# The density, formation energy, mean nearest-neighbour distance and effective electron mass of crystals of space group P1

Set out below are the density, formation energy, mean nearest-neighbour distance and effective electron mass of 9 crystals of space group P1. Every value was calculated with VASP, using r2SCAN.

| crystal | density (g/cm³) | formation energy (eV/atom) | mean nearest-neighbour distance (Å) | electron mass (mₑ) |
|---|---|---|---|---|
| SiGeSe2S2 | 3.53 | -0.49 | 2.2002 | 0.80 |
| ZrZnCu2Se3S | 5.16 | -0.82 | 2.3622 | 0.60 |
| NaLiY2S4 | 3.27 | -2.12 | 2.6801 | 0.48 |
| Mg3CdSi2Ge2N8 | 4.50 | -0.92 | 1.8607 | 0.30 |
| Ga4Te5Se | 5.31 | -0.45 | 2.5412 | 0.27 |
| In2CdSeS3 | 4.55 | -0.76 | 2.5060 | 0.20 |
| In2CdSe3S | 5.07 | -0.74 | 2.5484 | 0.16 |
| Cd4TeSeS2 | 5.24 | -0.70 | 2.5974 | 0.12 |
| ZnCd2Hg3Te6 | 6.71 | -0.37 | 2.7614 | 0.04 |

The extremes of effective electron mass are found in SiGeSe2S2 (0.80 mₑ) and ZnCd2Hg3Te6 (0.04 mₑ). Taken as a whole, the table shows the density decreasing as the effective electron mass increases, albeit not in every case. Compare ZrZnCu2Se3S with Mg3CdSi2Ge2N8. With 0.60 mₑ against 0.30 mₑ, ZrZnCu2Se3S has a larger effective electron mass, yet its density of 5.16 g/cm³ is higher than the 4.50 g/cm³ of Mg3CdSi2Ge2N8. Averaged over the 5 crystals that contain cadmium, the effective electron mass is 0.16 mₑ, compared with 0.54 mₑ for the others.